Table: longitudinal speed of sound and shear modulus of crystals of two elements

Here you find 16 crystals of two elements, each with its longitudinal speed of sound and shear modulus. These numbers come from LDA calculations run in Quantum ESPRESSO 7.5.

| crystal | structure | longitudinal speed of sound (km/s) | shear modulus (GPa) |
|---|---|---|---|
| HgSe | zinc blende | 3.0 | 14 |
| CsCl | CsCl type | 3.1 | 14 |
| HgS | wurtzite | 3.4 | 16 |
| CdSe | zinc blende | 3.7 | 16 |
| InAs | zinc blende | 4.1 | 27 |
| CdS | wurtzite | 4.3 | 18 |
| TiIr3 | Cu3Au type | 5.7 | 195 |
| NbIr3 | Cu3Au type | 5.9 | 230 |
| NaF | rock salt | 6.1 | 37 |
| TiAs | rock salt | 6.1 | 73 |
| WN | WC type | 6.4 | 193 |
| NbP | I4_1md | 7.3 | 114 |
| GaN | zinc blende | 7.5 | 111 |
| AlCo | CsCl type | 7.6 | 126 |
| CrN | rock salt | 8.6 | 123 |
| Si3C5 | P-43m | 13.0 | 227 |

On the whole, a higher shear modulus tends to come with a higher longitudinal speed of sound. An exception: TiIr3 has a shear modulus of 195 GPa and GaN one of 111 GPa, so the shear modulus of TiIr3 is higher. Even so, the longitudinal speed of sound of TiIr3 (5.7 km/s) is lower than that of GaN (7.5 km/s).